## Density and mean nearest-neighbour distance calculated for crystals that contain titanium

The following table gives density and mean nearest-neighbour distance for 10 crystals that contain titanium. The values were obtained with r2SCAN+D3(BJ), as implemented in the unnamed plane-wave code. Mean atomic masses are obtained from the chemical formula, not from the calculations.

```json
[
  {"crystal": "TiTeS (Cm)", "mean atomic mass (u)": 69, "density (g/cm³)": 4.819, "mean nearest-neighbour distance (Å)": 2.535},
  {"crystal": "ZrTiSe2S2 (Cm)", "mean atomic mass (u)": 60, "density (g/cm³)": 4.419, "mean nearest-neighbour distance (Å)": 2.500},
  {"crystal": "TiS2 (Cm)", "mean atomic mass (u)": 37, "density (g/cm³)": 3.238, "mean nearest-neighbour distance (Å)": 2.433},
  {"crystal": "TiS2 (CdI2 type)", "mean atomic mass (u)": 37, "density (g/cm³)": 3.254, "mean nearest-neighbour distance (Å)": 2.415},
  {"crystal": "TiMoS4 (P-6m2)", "mean atomic mass (u)": 45, "density (g/cm³)": 4.079, "mean nearest-neighbour distance (Å)": 2.413},
  {"crystal": "TiReMo2S8 (Pmm2)", "mean atomic mass (u)": 57, "density (g/cm³)": 5.303, "mean nearest-neighbour distance (Å)": 2.390},
  {"crystal": "TiNb2N3 (Immm)", "mean atomic mass (u)": 46, "density (g/cm³)": 7.478, "mean nearest-neighbour distance (Å)": 2.130},
  {"crystal": "SrTiO3 (cubic perovskite)", "mean atomic mass (u)": 37, "density (g/cm³)": 5.157, "mean nearest-neighbour distance (Å)": 2.109},
  {"crystal": "Mg2TiSiO6 (R3)", "mean atomic mass (u)": 22, "density (g/cm³)": 3.913, "mean nearest-neighbour distance (Å)": 1.848},
  {"crystal": "TiO2 (P3_221)", "mean atomic mass (u)": 27, "density (g/cm³)": 2.264, "mean nearest-neighbour distance (Å)": 1.806}
]
```

TiTeS shows the largest mean nearest-neighbour distance in the table, 2.535 Å, while TiO2 shows the smallest, 1.806 Å. As a tendency, the mean nearest-neighbour distance is larger for the crystals with a higher mean atomic mass. TiReMo2S8 does not follow this tendency: its mean atomic mass is higher than that of TiS2 (Cm) (57 u compared with 37 u), yet its mean nearest-neighbour distance is smaller (2.390 Å compared with 2.433 Å). The same holds for TiNb2N3 relative to TiS2 (CdI2 type): the mean atomic mass is higher for TiNb2N3 (46 u vs. 37 u), whereas the mean nearest-neighbour distance is smaller (2.130 Å vs. 2.415 Å).